Calculated formation energy and lattice parameter a for crystals with the fluorite structure

The formation energy and lattice parameter a of 7 crystals with the fluorite structure are given in the table. All of them were obtained from calculations with PBEsol in the unnamed plane-wave code.

```
crystal  formation energy (eV/atom)  a (Å)
SnO2                          -1.51  5.084
ThO2                          -3.97  5.557
CoGe2                         -0.21  5.589
NiMo2                          0.71  5.687
CuSn2                         -0.01  6.390
ThSi2                          0.21  6.720
GaSn2                          0.08  6.793
```

The formation energy and the lattice parameter a mostly move together in this table, with a higher formation energy usually meaning a larger lattice parameter a. The tendency does not hold for NiMo2 and GaSn2. Although NiMo2 has a higher formation energy (0.71 eV/atom against 0.08 eV/atom), its lattice parameter a (5.687 Å) is smaller than that of GaSn2 (6.793 Å). NiMo2 has the highest formation energy in the table, at 0.71 eV/atom. The lowest formation energy belongs to ThO2, at -3.97 eV/atom.